Calculated Poisson's ratio and volume per atom for crystals that contain tungsten

Listed here are the Poisson's ratio and volume per atom of 21 crystals that contain tungsten. All values were obtained from MACE-MPA-0 calculations run in MACE.

```
crystal    structure  Poisson's ratio  volume per atom (Å³)
ZrWS4            I-4           0.4127                 26.64
TiTaWN3          P-6           0.3961                 10.65
Hf2W3N5       I4/mmm           0.3772                 11.14
AlRu2W       Heusler           0.3714                 14.24
TaAlW4Mo2     P4/mmm           0.3530                 16.01
TaVRuW         F-43m           0.3526                 15.37
TiTa2Co8W       P3m1           0.3448                 12.50
AlW2            Fmmm           0.3415                 15.45
NbWMo3          Fmm2           0.3413                 16.20
TaW2CN2         P3m1           0.3374                 10.42
Ta2WMoN4        Pmm2           0.3339                 10.38
TaReW           Amm2           0.3284                 16.29
GaWP              C2           0.3196                 14.31
Pt2WMo          Pmm2           0.3091                 15.29
PtIrWMo         Pmm2           0.2980                 15.10
Cr2AlWN4        P3m1           0.2938                  8.90
WPO5          P4/nmm           0.2915                 12.12
Ta3WC4         Pm-3m           0.2912                 10.98
WO3        ReO3 type           0.2707                 14.39
Ba2CaWO6       Fm-3m           0.2634                 15.47
ZrWSn2S8        C2/m           0.2415                 23.28
```

In terms of Poisson's ratio, ZrWS4 comes out on top with 0.4127, and ZrWSn2S8 at the bottom with 0.2415. No consistent tendency linking volume per atom to Poisson's ratio can be made out from these data.